Table of volume per atom, density and formation energy for crystals that contain hafnium

The table below covers 17 crystals that contain hafnium. Its columns give the volume per atom, density and formation energy. None of these values was measured. They come from PBEsol calculations in the unnamed plane-wave code. The column for mean atomic mass needs no calculation. The formula gives it directly.

| crystal | structure | mean atomic mass (u) | volume per atom (Å³) | density (g/cm³) | formation energy (eV/atom) |
|---|---|---|---|---|---|
| Mg4HfSiO8 | F-43m | 30.84 | 10.5 | 4.88 | -2.9032 |
| MgSc2HfO6 | P-3m1 | 38.87 | 12.0 | 5.36 | -3.2208 |
| HfTiO4 | Cm | 48.39 | 13.2 | 6.09 | -3.2749 |
| Y2Hf2O7 | C2/m | 58.80 | 16.0 | 6.12 | -3.5140 |
| Hf2Ti5NbSi8 | Pmm2 | 57.12 | 15.3 | 6.22 | -0.5622 |
| ZrHfAl3C4 | P-6m2 | 44.30 | 11.7 | 6.27 | -0.5272 |
| HfSnSe4 | Imma | 102.18 | 25.7 | 6.59 | -0.7775 |
| HfMoAs4 | Cm | 95.69 | 17.9 | 8.89 | -0.5215 |
| HfNbB2 | Pmn2_1 | 73.25 | 11.9 | 10.20 | -0.8180 |
| Hf3CoNiSi3 | Cmc2_1 | 92.17 | 14.8 | 10.33 | -0.9261 |
| HfTiIr2Si4 | Pm | 90.39 | 14.5 | 10.35 | -0.5535 |
| Hf2NiPtGe2 | P-4m2 | 126.00 | 17.6 | 11.86 | -0.8667 |
| HfNb2WN4 | P-6m2 | 75.52 | 10.5 | 11.91 | -1.1229 |
| Hf3Nb | Pmm2 | 157.09 | 20.5 | 12.74 | 0.0948 |
| Hf2Cu | I4/mmm | 140.18 | 18.1 | 12.88 | -0.1571 |
| Hf2Ag | I4/mmm | 154.95 | 19.9 | 12.92 | -0.1342 |
| Hf3Sn | Fm-3m | 163.55 | 20.8 | 13.08 | -0.0833 |

Crystals with a higher mean atomic mass tend to have a higher formation energy as well. The tendency does not always hold. For Hf3CoNiSi3 the mean atomic mass is 92.17 u, for ZrHfAl3C4 it is 44.30 u. The formation energy of Hf3CoNiSi3 is -0.9261 eV/atom, which is lower than the -0.5272 eV/atom of ZrHfAl3C4.